Crystals that contain oxygen and their calculated elastic constant C13, minimum optical phonon frequency and Debye temperature

This entry collects the elastic constant C13, minimum optical phonon frequency and Debye temperature of 11 crystals that contain oxygen. The values are results of MACE-MPA-0+D3(BJ) calculations performed with MACE.

```json
[
  {"crystal": "Si4BiSb3O14 (R-3m)", "C13 (GPa)": 168.96, "min. optical phonon at Γ (cm⁻¹)": -194.7, "elastic Debye temperature (K)": 550.4},
  {"crystal": "Lu2GaBiO6 (P-6m2)", "C13 (GPa)": 114.43, "min. optical phonon at Γ (cm⁻¹)": -177.1, "elastic Debye temperature (K)": 322.0},
  {"crystal": "BaSrTeO (P4/mmm)", "C13 (GPa)": 10.32, "min. optical phonon at Γ (cm⁻¹)": -146.3, "elastic Debye temperature (K)": 248.0},
  {"crystal": "BaCaSn2O6 (P4/mmm)", "C13 (GPa)": 79.39, "min. optical phonon at Γ (cm⁻¹)": -124.1, "elastic Debye temperature (K)": 509.9},
  {"crystal": "MgSc2SiO6 (P-6m2)", "C13 (GPa)": 122.20, "min. optical phonon at Γ (cm⁻¹)": -62.6, "elastic Debye temperature (K)": 547.5},
  {"crystal": "Ce2AlGaO6 (R-3)", "C13 (GPa)": 97.34, "min. optical phonon at Γ (cm⁻¹)": 40.3, "elastic Debye temperature (K)": 496.8},
  {"crystal": "HfZnO3 (R3c)", "C13 (GPa)": 74.87, "min. optical phonon at Γ (cm⁻¹)": 41.0, "elastic Debye temperature (K)": 448.3},
  {"crystal": "La2TiBiO6 (R3)", "C13 (GPa)": 69.44, "min. optical phonon at Γ (cm⁻¹)": 59.0, "elastic Debye temperature (K)": 276.6},
  {"crystal": "GaBi3O6 (R3)", "C13 (GPa)": 63.37, "min. optical phonon at Γ (cm⁻¹)": 77.8, "elastic Debye temperature (K)": 191.9},
  {"crystal": "Mg2ZnCdO4 (R3m)", "C13 (GPa)": 101.12, "min. optical phonon at Γ (cm⁻¹)": 95.8, "elastic Debye temperature (K)": 555.3},
  {"crystal": "Li2TiTeO6 (R3)", "C13 (GPa)": 90.63, "min. optical phonon at Γ (cm⁻¹)": 194.6, "elastic Debye temperature (K)": 684.5}
]
```

Crystals with a higher Debye temperature tend, on the whole, to have a higher elastic constant C13 as well. The tendency does not hold for BaCaSn2O6 and Lu2GaBiO6. With a Debye temperature of 509.9 K, BaCaSn2O6 lies above Lu2GaBiO6 at 322.0 K, yet the elastic constant C13 of BaCaSn2O6 is lower, with 79.39 GPa against 114.43 GPa. Another departure concerns Li2TiTeO6 and MgSc2SiO6. Although Li2TiTeO6 possesses the higher Debye temperature of the two, 684.5 K as opposed to 547.5 K, its elastic constant C13 of 90.63 GPa is lower than that of MgSc2SiO6, which is 122.20 GPa. A negative number among the tabulated phonon frequencies represents an imaginary frequency. It follows that the structure, in the form examined, is not a stable one. It should be borne in mind that such calculations do not establish whether all these crystals can be made. Some of them are purely hypothetical.